This table gives band gap, elastic constant C11 and Young's modulus for 11 crystals of space group R-3m that contain fluorine. Calculations done in VASP 6.6.1 at the PBEsol level.

| crystal | band gap (eV) | C11 (GPa) | Young's modulus (GPa) |
|---|---|---|---|
| KClF2 | 3.312 | 25.45 | 19 |
| KAsF6 | 4.979 | 30.50 | 21 |
| NaAgF2 | 1.282 | 68.70 | 13 |
| BaPbF6 | 2.969 | 80.60 | 53 |
| BaHgF4 | 2.219 | 82.29 | 23 |
| CsYF4 | 6.889 | 87.53 | 65 |
| BaGeF6 | 5.797 | 95.96 | 68 |
| RbYF4 | 7.050 | 98.89 | 70 |
| BaSrF4 | 6.688 | 103.17 | 76 |
| SrPbF4 | 4.475 | 112.28 | 76 |
| InOF | 1.349 | 237.80 | 124 |

Young's modulus runs from 13 GPa for NaAgF2 up to 124 GPa for InOF. Sorting by Young's modulus roughly sorts by elastic constant C11 too. A higher Young's modulus mostly goes with a higher elastic constant C11. KClF2 and NaAgF2 go against this. Young's modulus: 19 GPa for KClF2, 13 GPa for NaAgF2. Elastic constant C11: 25.45 GPa for KClF2, 68.70 GPa for NaAgF2. So KClF2 has the higher Young's modulus but the lower elastic constant C11.

With PBEsol, calculated band gaps usually fall below measured ones.